### Band gaps of crystals that contain titanium

The table below lists the band gaps of 7 crystals that contain titanium, calculated with LDA in VASP 6.6.1. Before these calculations, the structures had been relaxed with HSE06. The mean atomic mass is given by the formula alone, so it is not a calculated result.

```
crystal          band gap (eV)  mean atomic mass (u)
Ti3SiO8 (P3m1)           3.323                  25.0
TiO2 (Pnma)              2.450                  26.6
TiSiO4 (F-43m)           4.107                  23.3
TiSi3O8 (P3m1)           4.278                  21.7
TiSiO4 (P2_1)            3.609                  23.3
TiSiO4 (P6_3mc)          4.094                  23.3
TiO2 (P6_3/mmc)          3.277                  26.6
```

Looking down the columns, the crystals with the higher mean atomic mass usually have the smaller band gap. The smallest band gap belongs to TiO2 (Pnma), at 2.450 eV. The largest belongs to TiSi3O8, at 4.278 eV.

Measured band gaps are usually larger than those calculated with LDA.